# Density of states near the Fermi level and net spin moment per atom for a set of sheets that contain selenium

This table gives the density of states near the Fermi level and net spin moment per atom of 8 sheets that contain selenium, as obtained from LDA calculations carried out in SIESTA. Before these calculations, the structures were relaxed with a different method, PBE+D3(BJ).

| crystal | form | DOS within 0.2 eV of the Fermi level (states/eV per atom) | net moment per atom (μB) |
|---|---|---|---|
| VSnSe4 | single layer | 0.492 | 0.132 |
| ZrHfVSe6 | 2 layers | 0.560 | 0.194 |
| VSnSe2S2 | 2 layers | 0.483 | 0.107 |
| Hf2VSe2S4 | 2 layers | 0.489 | 0.121 |
| VPt3Se8 | 2 layers | 0.344 | 0.124 |
| Zr2HfVSe8 | 2 layers | 0.429 | 0.094 |
| Ta3VSe8 | single layer | 0.454 | 0.047 |
| VSe2 | 2 layers | 0.788 | 0.000 |

For these crystals, the density of states near the Fermi level and the net spin moment per atom appear to vary independently of each other.